For 7 crystals that contain sulfur, the formation energy and volume per atom were calculated with PET-MAD-S 1.6 in UPET 0.3.1 and are given below.

```
crystal      structure  formation energy (eV/atom)  volume per atom (Å³)
Bi2SeSI2        Pmc2_1                      -0.576                  33.9
Zn2TeS             R3m                      -0.729                  23.9
Cd3SeS2         I4/mmm                      -0.713                  21.1
ScGeBiTe2S2       Pmm2                      -0.668                  29.3
ZnGa2S4           Aem2                      -0.912                  21.0
Cd5TeS4           R-3m                      -0.661                  21.6
Al2GaInS6           R3                      -0.951                  18.7
```

- The highest formation energy belongs to Bi2SeSI2 and the lowest formation energy to Al2GaInS6.
- Crystals with a larger volume per atom tend to have a higher formation energy as well.
- Compare Zn2TeS and Cd3SeS2: volume per atom 23.9 Å³ and 21.1 Å³, formation energy -0.729 eV/atom and -0.713 eV/atom. Despite the larger volume per atom, Zn2TeS has the lower formation energy.